This table covers 9 point defects in crystals that contain germanium and gives outward shift of the neighbours, maximum atomic spin moment and maximum shift of a host atom for each. The values come from PBE calculations run in GPAW 26.7.0.

```
crystal   crystal structure                                      defect  mean outward shift of neighbours (Å)  max. spin moment of an atom (μB)  max. shift of a host atom (Å)
SiGe7                   R3m                Si vacancy, cell of 31 atoms                                  -0.2                              0.00                          0.524
SiGe2                  P3m1  Ge vacancy (site 8 of 8), cell of 35 atoms                                  -0.4                              0.01                          0.434
MgGeP2                I-42d                 P vacancy, cell of 31 atoms                                   0.0                              0.06                          0.238
Si5GeN8                  Pm   N vacancy (site 2 of 8), cell of 27 atoms                                  -0.1                              0.22                          0.199
Ge5SnN8               F-43m  Ge vacancy (6-fold site), cell of 27 atoms                                   0.2                              0.23                          0.182
GeO2                   Pa-3                Ge vacancy, cell of 23 atoms                                   0.1                              0.26                          0.166
GeSnO4               Pmn2_1                Sn vacancy, cell of 23 atoms                                   0.1                              0.43                          0.297
GeI2                      –   I-on-Ge antisite, sheet, cell of 36 atoms                                   0.3                              0.68                          0.353
LaMn2Ge2             I4/mmm                Ge vacancy, cell of 24 atoms                                   0.0                              2.75                          0.101
```

At the top for maximum atomic spin moment stands the Ge vacancy in LaMn2Ge2, with 2.75 μB. At the bottom stands the Si vacancy in SiGe7, with 0.00 μB. Crystals with a larger outward shift of the neighbours tend to have a larger maximum atomic spin moment. One exception is the Ge vacancy in Ge5SnN8. Its outward shift of the neighbours is larger than that of the Ge vacancy in LaMn2Ge2, 0.2 Å against 0.0 Å. Yet its maximum atomic spin moment is smaller, 0.23 μB against 2.75 μB.